### Computed basal-plane Drude plasma energy, formation energy and mean nearest-neighbour distance of selected crystals of space group P3m1

The following table summarises the basal-plane Drude plasma energy, formation energy and mean nearest-neighbour distance of 12 crystals of space group P3m1, each calculated with PBEsol as implemented in VASP 6.6.1.

```
crystal,basal-plane Drude plasma energy (eV),formation energy (eV/atom),mean nearest-neighbour distance (Å)
NbWC,5.5,-0.3544,2.13
Ta3WC2,4.4,-0.5209,2.16
In2AuPd2,7.1,-0.4027,2.67
PdTeSe,5.6,-0.3563,2.60
AlAg,6.9,-0.0484,2.72
Al3CuAg,6.2,-0.0671,2.50
TaNbSi,5.3,-0.0532,2.54
CuAgRu,6.8,0.3385,2.61
CuAgSn2,8.4,0.1533,2.73
In2Ni2Au,6.3,-0.1759,2.56
NiIr2Ru,6.9,0.0693,2.56
TaMo2CN2,4.3,-0.6616,2.17
```

- Looking down the table, one sees that the basal-plane Drude plasma energy mostly follows the mean nearest-neighbour distance: crystals with a larger mean nearest-neighbour distance usually have a higher basal-plane Drude plasma energy.
- The trend does not hold for TaMo2CN2 and NbWC. Although TaMo2CN2 has the larger mean nearest-neighbour distance of the two (2.17 Å against 2.13 Å), its basal-plane Drude plasma energy is lower than that of NbWC (4.3 eV against 5.5 eV).
- At the two ends of the range in basal-plane Drude plasma energy are CuAgSn2, with 8.4 eV, and TaMo2CN2, with 4.3 eV.
- Averaged over the 3 crystals that contain tantalum, the basal-plane Drude plasma energy is 4.7 eV. For the others, the mean is 6.6 eV.